Calculated data: densities of states near the Fermi level of 10 crystals that contain sulfur. Method: r2SCAN. Program: VASP. Geometries were not relaxed here. They were taken from a relaxation with r2SCAN+rVV10. The column for mean atomic mass is not computed. It is taken from the chemical formula.

```
crystal,mean atomic mass (u),DOS within 0.2 eV of the Fermi level (states/eV per atom)
PtWSe2S2 (C2/m),100.16,0.423
VS2 (P6_3mc),38.35,0.366
TaPtS4 (P2/m),84.05,0.532
Al3AsSeS2 (Cm),42.71,0.384
Ti2CS2 (I4/mmm),34.37,0.235
Al2Ge2S5 (P-3m1),39.95,0.048
PtWS4 (P2/m),84.53,0.425
WSnS4 (P2/m),71.80,0.278
ReSnS4 (P2/m),72.19,0.624
Re2Te2SeS (P3m1),123.11,0.858
```

- The highest density of states near the Fermi level is that of Re2Te2SeS, at 0.858 states/eV per atom. The lowest density of states near the Fermi level is that of Al2Ge2S5, at 0.048 states/eV per atom.
- The mean atomic mass follows the density of states near the Fermi level in most cases. A higher density of states near the Fermi level tends to mean a higher mean atomic mass.
- An example that breaks the trend is ReSnS4, whose density of states near the Fermi level of 0.624 states/eV per atom is higher than the 0.423 states/eV per atom of PtWSe2S2, but whose mean atomic mass of 72.19 u is lower than the 100.16 u of PtWSe2S2.
- Split the table by whether the crystals contain selenium. The 3 that do have a mean density of states near the Fermi level of 0.555 states/eV per atom. The others average 0.358 states/eV per atom.